## Crystals of two elements: degree of spin polarisation near the Fermi level, density of states near the Fermi level, Fermi velocity and maximum atomic spin moment

We now look at 12 crystals of two elements. Their degree of spin polarisation near the Fermi level, density of states near the Fermi level, Fermi velocity and maximum atomic spin moment, as given below, come from PBEsol calculations carried out in PySCF 2.15.1. We take the crystal structures as relaxed earlier with PBE.

| crystal | structure | degree of spin polarisation (%) | DOS within 0.2 eV of the Fermi level (states/eV per atom) | mean Fermi velocity (×10⁵ m/s) | max. spin moment of an atom (μB) |
|---|---|---|---|---|---|
| ErY | WC type | 0 | 1.62 | 2.59 | 3.521 |
| ErZn | CsCl type | 9 | 0.96 | 3.44 | 3.109 |
| RuMo | CsCl type | 16 | 1.99 | 3.32 | 0.303 |
| CoRh | WC type | 23 | 1.07 | 3.65 | 1.893 |
| TiS | zinc blende | 48 | 1.32 | 2.66 | 0.786 |
| ErLu | WC type | 53 | 3.89 | 1.20 | 3.005 |
| DyEr | WC type | 69 | 5.22 | 0.72 | 5.655 |
| Ni3Ag | Fm-3m | 77 | 1.59 | 1.81 | 0.629 |
| CoRh | CsCl type | 80 | 1.39 | 3.12 | 2.085 |
| SmCd | CsCl type | 85 | 4.67 | 0.98 | 6.006 |
| PrHg2 | P6/mmm | 89 | 3.44 | 0.88 | 2.745 |
| ErBi | rock salt | 95 | 6.01 | 0.57 | 2.609 |

ErBi has the highest degree of spin polarisation near the Fermi level of the table, 95 %. At the other end is ErY, with 0 %. There is a general tendency for the Fermi velocity to be lower in crystals whose degree of spin polarisation near the Fermi level is higher. An exception appears with CoRh (WC type) and ErY. The Fermi velocity of CoRh (WC type) is higher (3.65 ×10⁵ m/s, against 2.59 ×10⁵ m/s for ErY), even though CoRh (WC type) has the higher degree of spin polarisation near the Fermi level (23 %, against 0 %).